## Computed elastic constant C44 and birefringence for a set of crystals that contain oxygen

We compute the elastic constant C44 and birefringence of 18 crystals that contain oxygen with PBE, using VASP, and collect the results in the table below.

```
crystal,structure,C44 (GPa),"birefringence, extraordinary less ordinary index"
YTaSi2O8,I-4m2,90.19,0.090
GeO2,R32,23.80,0.044
BaBe3O4,P-62c,55.88,0.022
SiO2,R32,41.21,0.017
Ba2CaWO6,I4/m,1.31,0.016
MgZnSi2O6,R3,57.93,0.003
Sr2ZrHfO6,P4/mmm,77.87,0.001
Zn4SiSnO8,F-43m,62.59,0.000
MgZnGa4O8,F-43m,106.40,0.000
Mg4SiSnO8,F-43m,94.68,0.000
BaNa2MgN2O8,P-3,41.17,-0.007
LaAlO3,R-3c,92.10,-0.021
KLaZr2O6,P4/mmm,68.22,-0.025
ZrHfO4,I-4m2,25.92,-0.034
LaY2ScO6,R3,55.00,-0.066
ScAlAg2O4,P-3m1,16.09,-0.081
MgSnO3,R-3,65.83,-0.097
HfO2,P4_2/nmc,6.59,-0.119
```

MgZnGa4O8 has the highest elastic constant C44 in the table (106.40 GPa), and Ba2CaWO6 has the lowest elastic constant C44 (1.31 GPa). In this set, the birefringence does not follow the elastic constant C44 in any evident way. BaBe3O4 and LaY2ScO6 show that a similar elastic constant C44 (55.88 GPa, 55.00 GPa) does not imply a similar birefringence (0.022, -0.066).